### Summary of computed minimum direct gaps for crystals that contain silicon

The table lists the minimum direct gaps of 10 crystals that contain silicon, calculated with WC in PySCF 2.15.1. Before the properties were calculated, each structure had been relaxed at the PBEsol level. The mean atomic mass column was determined from the composition alone and did not depend on the calculations.

| crystal | structure | mean atomic mass (u) | minimum direct gap (eV) |
|---|---|---|---|
| Si3Ge | P-4m2 | 39.2 | 0.8 |
| ZrPdSi | half-Heusler | 75.2 | 1.2 |
| SnSiO4 | F-43m | 35.1 | 2.9 |
| SiO2 | P6_222 | 20.0 | 6.4 |
| SiO2 | rutile | 20.0 | 5.2 |
| Si7Ge | Amm2 | 33.7 | 0.8 |
| Si2GeO6 | C222 | 25.0 | 4.9 |
| SiC3 | R3m | 16.0 | 3.0 |
| Si4GeSn | Imm2 | 50.6 | 0.3 |
| SiGe3 | P6_3mc | 61.5 | 0.2 |

With 6.4 eV, SiO2 (P6_222) showed the largest minimum direct gap of all entries. At the other end, the minimum direct gap of SiGe3 was 0.2 eV. Crystals with a higher mean atomic mass generally had a smaller minimum direct gap, although the trend was not strict. For ZrPdSi and Si4GeSn, the relation was reversed: ZrPdSi had the higher mean atomic mass (75.2 u, compared with 50.6 u), yet its minimum direct gap (1.2 eV) was larger than that of Si4GeSn (0.3 eV).